In the following table, 9 crystals of space group I-42d that contain tellurium are compared by their formation energy and lattice parameter a. These values come from calculations with PBEsol in the unnamed plane-wave code.

| crystal | formation energy (eV/atom) | a (Å) |
|---|---|---|
| NaGaTe2 | -0.5358 | 7.17 |
| MgCdTe2 | -0.6014 | 6.46 |
| Lu2GeTe | -0.4732 | 6.45 |
| AgInTe2 | -0.2207 | 6.43 |
| InAuTe2 | -0.1701 | 6.39 |
| In2GeTe | -0.1031 | 6.36 |
| MgZnTe2 | -0.6003 | 6.28 |
| GaAgTe2 | -0.2257 | 6.27 |
| Mg2TeSe | -1.0111 | 6.19 |

Among these crystals, the lattice parameter a is largest for NaGaTe2 (7.17 Å) and smallest for Mg2TeSe (6.19 Å). No clear tendency links the formation energy to the lattice parameter a in these results.